**A table of crystals that contain tantalum with their formation energy, mean nearest-neighbour distance and density**

The values in the table were not taken from experiment but calculated with PET-OMAD-S in UPET: they gave the formation energy, mean nearest-neighbour distance and density of 10 crystals that contain tantalum. The column for mean atomic mass did not come from the calculations. It was worked out from the formula.

```
crystal    structure  formation energy (eV/atom)  mean nearest-neighbour distance (Å)  density (g/cm³)  mean atomic mass (u)
TaNbW2Si8       Cmm2                       −0.48                                 2.63             8.64                 72.18
Ta2WMoN4        P3m1                       −0.90                                 2.17            14.09                 87.21
Ta2NbWGe8       Pmmm                       −0.22                                 2.72            10.77                101.64
HfTaVC3         Imm2                       −0.70                                 2.17            11.58                 74.40
TaN         wurtzite                       −0.89                                 1.97            12.67                 97.48
TaV4Mo         F-43m                       −0.06                                 2.61             9.38                 80.11
TaSiC2           R3m                        0.06                                 1.96             7.93                 58.26
TaRe          P4/nmm                       −0.15                                 2.72            19.06                183.58
TiTaAlC        P-6m2                       −0.71                                 2.30             8.04                 66.95
TaMoN2          Pmm2                       −0.95                                 2.19            12.33                 76.23
```

On the whole, the mean atomic mass was higher where the density was higher. This did not hold for Ta2WMoN4 and Ta2NbWGe8. Although the density was higher for Ta2WMoN4 (14.09 g/cm³) than for Ta2NbWGe8 (10.77 g/cm³), the mean atomic mass of Ta2WMoN4 (87.21 u) was lower than that of Ta2NbWGe8 (101.64 u).

For Ta2NbWGe8 the mean atomic mass was higher than for Ta2WMoN4, but the density was lower. The volume per atom explained this: 15.66 Å³ for Ta2NbWGe8, 10.28 Å³ for Ta2WMoN4. With density equal to mean atomic mass over volume per atom, the larger volume gave Ta2NbWGe8 the lower value. The comparison of HfTaVC3 and TaV4Mo gave a further exception. For HfTaVC3 the density came out higher, at 11.58 g/cm³ against 9.38 g/cm³, and the mean atomic mass came out lower, at 74.40 u against 80.11 u. Despite having the heavier atoms, TaV4Mo was the less dense crystal. Its volume per atom was 14.18 Å³, while that of HfTaVC3 was 10.67 Å³. Density is the mean atomic mass divided by the volume per atom, and here the volume ratio exceeded the mass ratio. At one end of the range stood TaRe, with a density of 19.06 g/cm³, the highest density in the table. At the other end stood TaSiC2, with 7.93 g/cm³. We split the table into the 3 crystals that contain carbon and the others. The mean density was 9.18 g/cm³ for the first group and 12.42 g/cm³ for the second.